The values below were calculated, not measured. They cover net spin moment per atom and density of states near the Fermi level for 9 films with (001) faces and were obtained with r2SCAN+rVV10 in VASP. The crystal structures had been relaxed with PBEsol beforehand.

```json
[
  {"crystal": "GdP(001)", "crystal structure": "rock salt", "film": "17.0 Å", "net moment per atom (μB)": 3.5, "DOS within 0.2 eV of the Fermi level (states/eV per atom)": 0.064},
  {"crystal": "Fe4Co(001)", "crystal structure": "I4/mmm", "film": "21.1 Å", "net moment per atom (μB)": 2.5, "DOS within 0.2 eV of the Fermi level (states/eV per atom)": 0.584},
  {"crystal": "MnFe2Co2(001)", "crystal structure": "Immm", "film": "6.1 Å", "net moment per atom (μB)": 2.5, "DOS within 0.2 eV of the Fermi level (states/eV per atom)": 0.974},
  {"crystal": "Fe3CoNi(001)", "crystal structure": "–", "film": "13 Å, Co at the surface", "net moment per atom (μB)": 2.2, "DOS within 0.2 eV of the Fermi level (states/eV per atom)": 0.705},
  {"crystal": "Fe3NiPd(001)", "crystal structure": "–", "film": "13 Å, Pd at the surface", "net moment per atom (μB)": 1.9, "DOS within 0.2 eV of the Fermi level (states/eV per atom)": 0.609},
  {"crystal": "FeRu(001)", "crystal structure": "Fd-3m", "film": "5.5 Å", "net moment per atom (μB)": 1.7, "DOS within 0.2 eV of the Fermi level (states/eV per atom)": 1.172},
  {"crystal": "MnSi(001)", "crystal structure": "P2_13", "film": "8.9 Å", "net moment per atom (μB)": 1.0, "DOS within 0.2 eV of the Fermi level (states/eV per atom)": 0.564},
  {"crystal": "LaMnSi2(001)", "crystal structure": "Cmcm", "film": "4.0 Å", "net moment per atom (μB)": 1.0, "DOS within 0.2 eV of the Fermi level (states/eV per atom)": 0.436},
  {"crystal": "VPt4Si2Ge(001)", "crystal structure": "–", "film": "7 Å, V at the surface", "net moment per atom (μB)": 0.3, "DOS within 0.2 eV of the Fermi level (states/eV per atom)": 0.473}
]
```

The data gave no sign of a clear link between net spin moment per atom and density of states near the Fermi level. Of the crystals listed, 5 contain iron. Their mean density of states near the Fermi level was 0.809 states/eV per atom, that of the others 0.384 states/eV per atom. The density of states near the Fermi level ranged from 0.064 states/eV per atom for GdP(001) to 1.172 states/eV per atom for FeRu(001).